### The density and volume per atom of crystals of two elements

We look at the density and volume per atom of 13 crystals of two elements. The numbers are calculated, not measured. The method is PBE, and the program is VASP 6.6.1. The mean atomic mass follows from the formula, not from the calculations.

| crystal | density (g/cm³) | mean atomic mass (u) | volume per atom (Å³) |
|---|---|---|---|
| NaRh (Cmmm) | 6.29 | 63 | 16.6 |
| C2Cl3 (C2/m) | 1.60 | 26 | 27.1 |
| InP2 (R-3m) | 4.17 | 59 | 23.5 |
| Ru3Mo2 (P6_3/mmc) | 11.26 | 99 | 14.6 |
| ZnS4 (C2) | 2.91 | 39 | 22.1 |
| CsH6 (P1) | 1.30 | 20 | 25.3 |
| B2Te3 (P-62m) | 6.10 | 81 | 22.0 |
| In6O (P4/mmm) | 6.78 | 101 | 24.7 |
| Y2Se (R-3m) | 5.07 | 86 | 28.0 |
| TaIn2 (P6/mmm) | 10.84 | 137 | 21.0 |
| TiOs2 (fluorite) | 13.99 | 143 | 16.9 |
| NbRu3 (Fm-3m) | 10.90 | 99 | 15.1 |
| FeCo (CsCl type) | 8.30 | 57 | 11.5 |

The largest volume per atom in the table is that of Y2Se. The smallest is that of FeCo. The volume per atom and the density tend to move in opposite directions. A larger volume per atom mostly comes with a lower density.

TiOs2 and FeCo do not fit the tendency. TiOs2 has a larger volume per atom (16.9 Å³, against 11.5 Å³ for FeCo). Its density is higher all the same (13.99 g/cm³, against 8.30 g/cm³). Why is TiOs2 denser than FeCo? Not because its atoms are packed closer, since they are not. The cause is mass: 143 u on average for TiOs2, 57 u for FeCo. Density divides mean atomic mass by volume per atom. The larger mass wins. NaRh and TiOs2 have nearly the same volume per atom: 16.6 Å³ and 16.9 Å³. Their density differs clearly: 6.29 g/cm³ against 13.99 g/cm³.